Computed volume per atom and density for crystals of space group Pm-3m

In a series of unnamed-code calculations with RPBE, the volume per atom and density were determined for 11 crystals of space group Pm-3m, and the table summarizes the outcome. The mean atomic mass in the table is not a result of the calculations but follows directly from the chemical formula.

```
crystal  volume per atom (Å³)  mean atomic mass (u)  density (g/cm³)
Ca                       47.1                    40            1.412
Sc                       27.6                    45            2.705
Cr                       13.1                    52            6.591
Cu                       14.5                    64            7.272
Zn                       19.2                    65            5.668
Ga                       21.1                    70            5.492
Y                        36.7                    89            4.018
Sn                       30.2                   119            6.525
Te                       33.7                   128            6.285
Ba                       67.5                   137            3.378
Ir                       17.3                   192           18.476
```

The volume per atom spans a range from 13.1 Å³ for Cr up to 67.5 Å³ for Ba. A general tendency emerges from the data, in that a smaller volume per atom is usually found in crystals with a higher density. One pair that departs from this trend is Y and Sc. Although the density of Y is higher (4.018 g/cm³ compared with 2.705 g/cm³), its volume per atom of 36.7 Å³ is larger than the 27.6 Å³ found for Sc. Although Y has the larger volume per atom, it is the denser of the two, because its atoms are heavier on average: 89 u against 45 u for Sc. As density is the mean atomic mass divided by the volume per atom, this difference in mass accounts for the result. A second departure from this tendency appears for Sn and Zn: although Sn has the higher density (6.525 g/cm³ against 5.668 g/cm³), its volume per atom of 30.2 Å³ is larger than the 19.2 Å³ found for Zn. Even with its larger volume per atom, Sn ends up denser than Zn. The mean atomic mass of Sn is 119 u, compared with 65 u for Zn, and as density equals mean atomic mass divided by volume per atom, this explains the difference.